The table below gives the isotopically pure lattice thermal conductivity at 300 K and elastic constant C33 of 11 crystals of space group I-4m2. I calculated all values with PET-OMat-S in UPET.

| crystal | lattice thermal conductivity at 300 K, single isotopes (W/(m K)) | C33 (GPa) |
|---|---|---|
| BeCd2Te2Se | 6 | 67 |
| In3SbP2 | 11 | 69 |
| MgZn2SeS2 | 12 | 81 |
| GaIn2As3 | 13 | 76 |
| AlIn2Sb2P | 14 | 69 |
| AlGa2In2As5 | 15 | 83 |
| Al3Sb2P | 23 | 85 |
| AlIn2P3 | 30 | 96 |
| GaIn2P3 | 40 | 96 |
| Al2GaP3 | 42 | 124 |
| Ga2InP3 | 46 | 109 |

Crystals with a higher elastic constant C33 mostly have a higher isotopically pure lattice thermal conductivity at 300 K as well. The tendency does not hold for MgZn2SeS2 and AlIn2Sb2P. The elastic constant C33 is 81 GPa for MgZn2SeS2 and 69 GPa for AlIn2Sb2P, so it is higher for MgZn2SeS2, whereas the isotopically pure lattice thermal conductivity at 300 K of MgZn2SeS2 (12 W/(m K)) is lower than that of AlIn2Sb2P (14 W/(m K)). The elastic constant C33 ranges from 67 GPa for BeCd2Te2Se to 124 GPa for Al2GaP3.